Calculated with PBE in Elk, the effective hole mass, band gap and effective electron mass of 14 crystals with the rock-salt structure are summarized in the following table. Each structure had been relaxed with PBEsol before the present calculations. From the formula alone, the mean atomic mass is fixed, so it is not a computed result. Compared with measured band gaps, those obtained with PBE are usually smaller.

```
crystal  hole mass (mₑ)  band gap (eV)  mean atomic mass (u)  electron mass (mₑ)
NaF               2.412           6.32                 20.99               0.564
LiCl              1.147           6.55                 21.20               0.474
CaS               0.492           2.29                 36.07               0.413
SrS               0.522           2.43                 59.84               0.410
NaCl              1.289           5.19                 29.22               0.397
CaSe              0.390           1.97                 59.52               0.383
RbBr              1.399           4.37                 82.69               0.372
BaTe              0.386           1.55                132.47               0.364
MgS               0.499           2.82                 28.18               0.350
SrTe              0.344           1.67                107.61               0.343
RbI               1.097           3.94                106.18               0.333
NaBr              0.982           4.23                 51.45               0.315
NaI               0.755           3.74                 74.95               0.265
PbTe              0.102           0.71                167.40               0.130
```

Across the table, effective electron mass and mean atomic mass broadly move in opposite directions. For SrS and MgS, the trend does not hold: the effective electron mass is 0.410 mₑ for SrS and 0.350 mₑ for MgS, whereas the mean atomic mass is 59.84 u and 28.18 u, respectively, so the mean atomic mass of SrS is higher. Separating the 3 crystals that contain tellurium from the rest gives mean effective electron masses of 0.279 mₑ and 0.389 mₑ, respectively. For NaF 0.564 mₑ, NaCl 0.397 mₑ, NaBr 0.315 mₑ, NaI 0.265 mₑ, each step down the group lowers the effective electron mass.